**Computed mean nearest-neighbour distance and maximum atomic spin moment of crystals of three elements**

Listed here are 18 crystals of three elements together with their mean nearest-neighbour distance and maximum atomic spin moment, each obtained from an AM05 calculation in SIESTA.

| crystal | mean nearest-neighbour distance (Å) | max. spin moment of an atom (μB) |
|---|---|---|
| Rb3CrBr6 (I4/mmm) | 2.758 | 2.9 |
| FeRu2Sn (Heusler) | 2.668 | 3.1 |
| MnNi2Sn (Heusler) | 2.590 | 3.4 |
| MnInNi2 (Heusler) | 2.589 | 3.4 |
| TiFeSb (half-Heusler) | 2.548 | 1.0 |
| SrCo2As2 (I4/mmm) | 2.497 | 0.5 |
| MnZnSe2 (P3m1) | 2.494 | 4.6 |
| Al2CoNi (Heusler) | 2.467 | 0.0 |
| Co3Pb2S2 (R-3m) | 2.323 | 0.3 |
| RbMnF3 (cubic perovskite) | 2.294 | 4.5 |
| Mn3NiF8 (P2/m) | 2.044 | 4.6 |
| Mn3GaN (Pm-3m) | 2.020 | 1.0 |
| VSn3O8 (Immm) | 1.989 | 0.9 |
| Na2NiO2 (I4/mmm) | 1.954 | 1.2 |
| VSnO4 (Cmmm) | 1.948 | 1.0 |
| VSnO4 (I4_1md) | 1.936 | 1.0 |
| LiCoF4 (P2_1/c) | 1.926 | 3.1 |
| Co2NCl (P3m1) | 1.903 | 1.5 |

Across these crystals, knowing the mean nearest-neighbour distance says little about the maximum atomic spin moment.